## A comparison of formation energy, volume per atom and maximum atomic spin moment in crystals that contain manganese

Listed below are the formation energy, volume per atom and maximum atomic spin moment of 9 crystals that contain manganese, as obtained from calculations at the PBE+U level with VASP 6.6.1. Unlike the other columns, the mean atomic mass is not a result of the calculations but is obtained from the formula of each crystal.

| crystal | structure | formation energy (eV/atom) | volume per atom (Å³) | max. spin moment of an atom (μB) | mean atomic mass (u) |
|---|---|---|---|---|---|
| Eu3MnCoC6 | P6_3/m | 0.067 | 14.12 | 6.67 | 58.3 |
| MnCdCoO4 | Pmmn | -1.544 | 12.04 | 3.25 | 41.5 |
| RbMn3As5O19 | Cm | -1.691 | 14.98 | 3.24 | 33.2 |
| Mn3RhO6 | P2_1/c | -1.731 | 10.75 | 4.22 | 36.4 |
| LiMnIrO4 | Imma | -1.740 | 11.42 | 4.00 | 45.4 |
| Li4MnB2O6 | Pnnm | -2.543 | 9.59 | 4.65 | 15.4 |
| V2MnBe2O6 | Pnnm | -2.591 | 9.96 | 4.59 | 24.6 |
| SrLiMn2F8 | I422 | -3.171 | 13.48 | 4.32 | 29.7 |
| NaSrMnF6 | C2/c | -3.338 | 15.59 | 3.82 | 31.1 |

In the majority of cases, the crystals of higher mean atomic mass are also those of higher formation energy. One departure from the trend concerns NaSrMnF6 and Li4MnB2O6. With 31.1 u against 15.4 u, NaSrMnF6 has the higher mean atomic mass, but its formation energy (-3.338 eV/atom) is lower than that of Li4MnB2O6 (-2.543 eV/atom). These calculations do not indicate whether each crystal can be produced. Some of the crystals considered exist only on paper.